# Calculated bulk modulus and lattice parameter a for crystals of space group P4/nmm

Here are 8 crystals of space group P4/nmm with their bulk modulus and lattice parameter a. Every value comes from an rVV10 calculation in the unnamed plane-wave code.

```
crystal  bulk modulus (GPa)   a (Å)
TiNbSe                   67  3.3851
CaCdPF                   59  4.1406
CdPbPF                   56  4.2456
SrCdPF                   55  4.2535
CuGeO2                   46  3.7776
GeSnO2                   43  3.7777
SnO                      39  3.8902
SiSnTe                   37  3.8019
```

TiNbSe has the highest bulk modulus in the table, 67 GPa, while SiSnTe has the lowest, 37 GPa. There is no clear pattern between bulk modulus and lattice parameter a across these crystals.